**Calculated mean nearest-neighbour distance and formation energy of crystals that contain tungsten**

The table lists the mean nearest-neighbour distance and formation energy of 10 crystals that contain tungsten, calculated with PBEsol in the unnamed code. The mean atomic mass is not a calculated result. It follows from the formula.

```
crystal     structure  mean atomic mass (u)  mean nearest-neighbour distance (Å)  formation energy (eV/atom)
NbWO5            Amm2                 50.96                                 1.91                      −2.383
NaW2S4           P2/m                 74.13                                 2.48                      −0.706
Cr2WMo5N8          Cm                 54.98                                 2.08                      −0.576
NaInW2O8         P2/c                 52.79                                 1.90                      −2.110
HfTiWC            R3m                105.55                                 2.35                      −0.215
RbKW2O6         Fm-3m                 58.82                                 2.13                      −2.182
Ti4W3MoSi8         Pm                 66.48                                 2.49                      −0.469
RuWO5            I4mm                 52.13                                 1.85                      −1.379
NbWSiGe          Pmm2                 94.37                                 2.57                      −0.173
Hf2NbWO8           Cm                 63.48                                 2.00                      −2.795
```

Range of the formation energy: from −2.795 eV/atom for Hf2NbWO8 to −0.173 eV/atom for NbWSiGe. In most cases, the crystal with the higher formation energy also has the larger mean nearest-neighbour distance. An exception: the formation energy of RuWO5 is higher than that of Hf2NbWO8 (−1.379 eV/atom against −2.795 eV/atom), but its mean nearest-neighbour distance is smaller (1.85 Å against 2.00 Å). Whether each of these crystals can actually be made is not established by the calculations, and some are known only on paper.